Films with (11-20) faces that contain selenium: ionisation energy, electron affinity and band gap

Below are 6 films with (11-20) faces that contain selenium. For each, ionisation energy, electron affinity and band gap were calculated with HSEsol, using VASP 6.6.1. The crystal structures were relaxed beforehand with LDA, a different method.

| crystal | crystal structure | film | ionisation energy (eV) | electron affinity (eV) | band gap (eV) |
|---|---|---|---|---|---|
| CdHgSeS(11-20) | R3m | 4.2 Å | 6.13 | 3.7 | 2.45 |
| Cd2TeSe(11-20) | P3m1 | 11.0 Å | 5.99 | 3.9 | 2.10 |
| Hg2TeSe(11-20) | P3m1 | 6.6 Å | 5.79 | 4.0 | 1.77 |
| TlBiTeSe(11-20) | R3m | 4.3 Å | 5.16 | 3.4 | 1.75 |
| MgSnSeS(11-20) | R3m | 7.8 Å | 5.10 | 3.2 | 1.90 |
| NaNbSeS(11-20) | P-6m2 | 8.5 Å | 4.05 | 3.6 | 0.47 |

Where the band gap is larger, the ionisation energy is mostly higher too. Compare MgSnSeS(11-20) and Hg2TeSe(11-20). For MgSnSeS(11-20), the band gap is 1.90 eV, for Hg2TeSe(11-20) it is 1.77 eV. So the band gap of MgSnSeS(11-20) is larger. But the ionisation energy of MgSnSeS(11-20), 5.10 eV, is lower than that of Hg2TeSe(11-20), 5.79 eV. The ionisation energy is highest for CdHgSeS(11-20) (6.13 eV) and lowest for NaNbSeS(11-20) (4.05 eV).